Overview of crystals that contain barium with calculated formation energies

The table lists the formation energies of 9 crystals that contain barium, calculated with PBEsol in GPAW. We take the mean atomic mass from the formula, not from the calculations.

| crystal | formation energy (eV/atom) | mean atomic mass (u) |
|---|---|---|
| BaTiAl2O6 (P4/mmm) | -2.607 | 33.5 |
| KBa2Ta3O9 (P-3m1) | -2.908 | 66.7 |
| BaCaSi4 (C222_1) | -0.384 | 48.3 |
| Ba2SbI (P3m1) | -1.411 | 130.8 |
| BaTeSe (Cc) | -1.255 | 114.6 |
| Ba2TiNbSe6 (P-3m1) | -1.436 | 88.9 |
| Ba3Te2Se (P-6m2) | -1.804 | 124.4 |
| Ba2NbSnSe6 (P4/mmm) | -1.033 | 96.0 |
| BaCd2S3 (Cmmm) | -0.907 | 76.4 |

KBa2Ta3O9 marks the lower end of the formation energy values with -2.908 eV/atom, and BaCaSi4 the upper end with -0.384 eV/atom. Sorting by mean atomic mass leaves the formation energy without a recognizable pattern. These results do not establish that every crystal listed can be synthesised. Some are known only as calculated structures.